Crystals of space group C222_1: density, formation energy and volume per atom

Using MACE and MACE-MPA-0, we calculated the density, formation energy and volume per atom of 11 crystals of space group C222_1, and the table that follows lists them for each crystal.

| crystal | density (g/cm³) | formation energy (eV/atom) | volume per atom (Å³) |
|---|---|---|---|
| GeSn3C2 | 6.2 | 0.621 | 20.072 |
| AlGaBSb3 | 5.1 | 0.093 | 25.630 |
| AlGaBAs3 | 4.6 | -0.143 | 20.107 |
| Ga2InAs3 | 5.2 | -0.300 | 25.708 |
| AlGa2P3 | 3.4 | -0.496 | 20.852 |
| Zn5Te2SeS2 | 4.9 | -0.626 | 24.529 |
| AlGaBN3 | 4.5 | -0.882 | 9.112 |
| CO2 | 2.9 | -0.927 | 8.320 |
| NaLiAl2Se4 | 3.2 | -1.039 | 25.990 |
| SnO2 | 3.6 | -1.463 | 23.306 |
| SiCO4 | 2.7 | -1.964 | 10.624 |

As a rule, though not without exceptions, the crystals whose density is higher are also those whose formation energy is higher. Not every pair follows the trend. Compare AlGaBN3 and AlGa2P3: the density is 4.5 g/cm³ for AlGaBN3 and 3.4 g/cm³ for AlGa2P3, while the formation energy is -0.882 eV/atom and -0.496 eV/atom, so here the formation energy is lower for the crystal whose density is higher. Another counterexample is found in SnO2 and CO2, since SnO2 has the higher density of the two (3.6 g/cm³, compared with 2.9 g/cm³ for CO2) and yet its formation energy, -1.463 eV/atom, is lower than the -0.927 eV/atom of CO2. The 3 crystals that contain oxygen have a mean density of 3.1 g/cm³, while the others average 4.6 g/cm³. The density is highest for GeSn3C2, at 6.2 g/cm³, and lowest for SiCO4, at 2.7 g/cm³.